The density of states near the Fermi level and distance to the site's neighbours shown in the table for 10 point defects in crystals that contain germanium are not measured but computed, using r2SCAN as implemented in VASP 6.6.1.

```
crystal      crystal structure                      defect  DOS within 0.4 eV of the Fermi level (states/eV per atom)  mean distance to neighbours (Å)
PdPtGe                   P-62m  Al-doped, cell of 27 atoms                                                        0.3                           2.6090
LaCu2Ge2                I4/mmm                      25% Si                                                        0.3                           2.3975
Si7Ge                       R3  Sb-doped, cell of 32 atoms                                                        0.2                           2.6077
Si5GeC4                     Cm                       25% N                                                        0.2                           1.9222
Ge5Sn                    I-4m2  In-doped, cell of 30 atoms                                                        0.1                           2.5908
Si5Ge3Sn3C5                 Pm                       20% B                                                        0.1                           1.9181
SiGeC                     C2/m                      25% Ga                                                        0.1                           2.0082
Ti4Si3Ge                  Fmmm  Ni-doped, cell of 32 atoms                                                        0.6                           2.6980
Ni8Si7Ge                    Cm                    12.5% Ag                                                        0.3                           2.6038
TiWGe2                    Pmm2                    6.25% Ga                                                        0.4                           2.8186
```

On the whole, the density of states near the Fermi level and the distance to the site's neighbours rise together: where the density of states near the Fermi level is higher, the distance to the site's neighbours is mostly larger too, with some exceptions. LaCu2Ge2 with 25% Si and Sb-doped Si7Ge run against this tendency. LaCu2Ge2 with 25% Si has the higher density of states near the Fermi level (0.3 states/eV per atom against 0.2 states/eV per atom), while its distance to the site's neighbours of 2.3975 Å is smaller than the 2.6077 Å of Sb-doped Si7Ge.